### Elastic constant C12 and elastic constant C13 of crystals of space group P-4m2

For 15 crystals of space group P-4m2, the elastic constant C12 and elastic constant C13 were calculated with PET-OMat-S+D3(BJ). The calculations were run in UPET, and the results are collected in the table.

```
crystal    C12 (GPa)  C13 (GPa)
InAlSb2           21         36
AlInAs2           28         50
ScInN2            70        111
Ga4Sb2AsP         22         42
InBN2             75        148
Zn3CdO4           74        115
Cd4TeS3           33         47
Hg2SeS            30         46
Cd2SeS            33         48
AlInP2            35         61
AlInBi2           20         31
Cd2TeS            30         41
Mg2SeS            33         47
HfSiC2            59        131
HgICl             10         14
```

A tendency can be seen for the elastic constant C13 to be higher in crystals whose elastic constant C12 is higher. Cd4TeS3 and AlInAs2 go against this. Although the elastic constant C12 of Cd4TeS3 (33 GPa) is higher than that of AlInAs2 (28 GPa), a lower elastic constant C13 is obtained for Cd4TeS3: 47 GPa against 50 GPa. For InBN2, an elastic constant C12 of 75 GPa is calculated, which is the highest in the table. The lowest elastic constant C12 is that of HgICl, 10 GPa.